## Band gaps of crystals of three elements

Below are 9 crystals of three elements with their band gaps. The values come from PBEsol0 calculations run in VASP. The crystal structures were relaxed beforehand with PBEsol. The mean atomic mass comes from the formula alone, not from the calculations.

<table>
<tr><th>crystal</th><th>mean atomic mass (u)</th><th>band gap (eV)</th></tr>
<tr><td>ZnCdTe2 (P-4m2)</td><td>108.25</td><td>2.3</td></tr>
<tr><td>GaInSb2 (P-4m2)</td><td>107.02</td><td>1.1</td></tr>
<tr><td>Ga3Sb2As (I-4m2)</td><td>87.94</td><td>1.3</td></tr>
<tr><td>Ga4InAs5 (I-4)</td><td>76.83</td><td>1.7</td></tr>
<tr><td>ZnBe3Te4 (R3m)</td><td>75.35</td><td>3.0</td></tr>
<tr><td>Ce2SnO6 (P-3m1)</td><td>54.99</td><td>3.7</td></tr>
<tr><td>Al3BiO6 (R3)</td><td>38.59</td><td>4.6</td></tr>
<tr><td>MgGeO3 (R-3)</td><td>28.99</td><td>6.5</td></tr>
<tr><td>TiSiO4 (Cmmm)</td><td>23.32</td><td>3.4</td></tr>
</table>

Where the band gap is larger, the mean atomic mass is mostly lower. Compare ZnCdTe2 with Ga3Sb2As. With 2.3 eV against 1.3 eV, ZnCdTe2 has the larger band gap. Its mean atomic mass, however, is higher, at 108.25 u against 87.94 u. The 4 crystals that contain oxygen have a mean band gap of 4.5 eV. For the others, the mean is 1.9 eV.